This entry collects longitudinal speed of sound, bulk modulus and minimum direct gap of 11 crystals of two elements, each obtained with rev-vdW-DF2 in Quantum ESPRESSO.

| crystal | longitudinal speed of sound (km/s) | bulk modulus (GPa) | minimum direct gap (eV) |
|---|---|---|---|
| BN (zinc blende) | 16.0 | 375.3 | 8.90 |
| BN (wurtzite) | 16.0 | 374.7 | 8.32 |
| AlN (NiAs type) | 11.1 | 244.7 | 4.94 |
| SiC (zinc blende) | 12.1 | 214.1 | 4.56 |
| AlN (zinc blende) | 10.6 | 197.6 | 4.02 |
| BP (wurtzite) | 11.3 | 163.5 | 2.79 |
| SiSe2 (I-42d) | 3.4 | 25.2 | 2.38 |
| TlCl (Cmcm) | 2.1 | 19.5 | 2.31 |
| SnS (Pnma) | 3.5 | 33.4 | 0.95 |
| PbTe (rock salt) | 3.1 | 42.0 | 0.80 |
| ZnO (P4_2/mnm) | 5.6 | 127.9 | 0.73 |

As a rule, though not strictly, longitudinal speeds of sound and bulk moduli rise together in this table. SiC and AlN (NiAs type) go against this tendency: SiC has the higher longitudinal speed of sound (12.1 km/s against 11.1 km/s), yet its bulk modulus is lower (214.1 GPa against 244.7 GPa).

The bulk modulus ranges from 19.5 GPa for TlCl to 375.3 GPa for BN (zinc blende). Averaged over the 4 crystals that contain nitrogen, the bulk modulus is 298.1 GPa, compared with 89.4 GPa for the rest.